This table holds calculated density and density of states near the Fermi level for 13 crystals of space group Cmmm that contain silicon. The method was r2SCAN, and the program was GPAW.

| crystal | density (g/cm³) | DOS within 0.2 eV of the Fermi level (states/eV per atom) |
|---|---|---|
| RuSiO4 | 5.9 | 0.4 |
| NbSi3C4 | 5.1 | 0.2 |
| HfNbCo4Si4 | 8.0 | 0.4 |
| TiTaSi2 | 7.8 | 0.5 |
| W2SiGe | 13.0 | 0.6 |
| ZrTiSi2 | 5.0 | 0.5 |
| NbSi | 6.4 | 0.5 |
| TaSi | 11.1 | 0.4 |
| HfSi | 9.7 | 0.4 |
| WMoSi4 | 8.1 | 0.1 |
| TiSi | 4.4 | 0.5 |
| HfTiSi2 | 7.3 | 0.5 |
| WSi | 12.3 | 0.5 |

Of all entries, W2SiGe shows the highest density, 13.0 g/cm³. At the other end is TiSi, with 4.4 g/cm³. The density and the density of states near the Fermi level show no clear relation in this table. Density: 5.1 g/cm³ for NbSi3C4, 5.0 g/cm³ for ZrTiSi2. Density of states near the Fermi level: 0.2 states/eV per atom and 0.5 states/eV per atom. Close in the first, clearly apart in the second. The 3 crystals that contain tungsten have a mean density of 11.1 g/cm³. The rest average 7.1 g/cm³.